# Sheets that contain tin and their calculated work function, density of states near the Fermi level and mean nearest-neighbour distance

Collected here are the work function, density of states near the Fermi level and mean nearest-neighbour distance of 6 sheets that contain tin. None of the values is taken from experiment, since each was obtained in an r2SCAN calculation with the unnamed plane-wave code.

| crystal | work function (eV) | DOS within 0.2 eV of the Fermi level (states/eV per atom) | mean nearest-neighbour distance (Å) |
|---|---|---|---|
| NbSnS4 | 5.77 | 0.45 | 2.501 |
| TaSnS4 | 5.54 | 0.41 | 2.489 |
| MoSnS4 | 5.88 | 0.38 | 2.445 |
| In2SnTe4 | 5.10 | 0.21 | 2.979 |
| HfSn2Te3SeS2 | 5.58 | 0.20 | 2.657 |
| VSnS4 | 6.40 | 0.20 | 2.438 |

The mean nearest-neighbour distance and the work function broadly move in opposite directions, so that crystals whose mean nearest-neighbour distance is larger usually have a smaller work function. One pair that departs from this trend is NbSnS4 and TaSnS4. Although the mean nearest-neighbour distance of NbSnS4 is larger (2.501 Å compared with 2.489 Å), its work function of 5.77 eV is larger than the 5.54 eV found for TaSnS4.